# Calculated effective electron mass and band gap of crystals that contain tin

Below are 15 crystals that contain tin with their effective electron mass and band gap, as calculated in the unnamed plane-wave code with r2SCAN. The structures used here come from an earlier relaxation with PBE. Unlike the other columns, the mean atomic mass needs no calculation beyond the formula.

| crystal | electron mass (mₑ) | band gap (eV) | mean atomic mass (u) |
|---|---|---|---|
| Sn3N4 (P6_3/m) | 0.086 | 0.297 | 58.88 |
| SnPb6Se7 (I4/mmm) | 0.146 | 0.391 | 136.76 |
| Sn3N4 (P31c) | 0.107 | 0.485 | 58.88 |
| Si7Ge8Sn (Cm) | 0.286 | 0.595 | 56.02 |
| SnC (R3m) | 0.080 | 0.906 | 65.36 |
| Ge2SnN4 (R3m) | 0.133 | 1.081 | 45.71 |
| Si2SnC3 (Cm) | 0.313 | 1.212 | 35.15 |
| Zr3Sn3N8 (Imm2) | 0.229 | 1.286 | 52.99 |
| Hf3GeSn2N8 (Pm) | 0.344 | 1.413 | 68.40 |
| SrSnO3 (I4/mcm) | 0.294 | 2.173 | 50.87 |
| MgZnSnO4 (Pmc2_1) | 0.247 | 2.191 | 38.91 |
| Ba2ZrSnO6 (P4/mmm) | 0.318 | 2.665 | 58.06 |
| Sr2ZrSnO6 (P4/mmm) | 0.327 | 3.060 | 48.12 |
| MgSnBi2O6 (Cm) | 0.633 | 3.174 | 65.70 |
| Si3SnO8 (Pmm2) | 0.347 | 3.871 | 27.58 |

There is a rough trend that the band gap is larger where the effective electron mass is larger. SnPb6Se7 and SnC go the other way. Although the effective electron mass of SnPb6Se7 (0.146 mₑ) is larger than that of SnC (0.080 mₑ), the band gap of SnPb6Se7 (0.391 eV) is smaller than that of SnC (0.906 eV).

Si2SnC3 and Ba2ZrSnO6 have nearly the same effective electron mass (0.313 mₑ and 0.318 mₑ), but clearly different band gaps (1.212 eV and 2.665 eV). If we split the table, the 6 crystals that contain oxygen average 0.361 mₑ in effective electron mass, and the remaining ones 0.192 mₑ.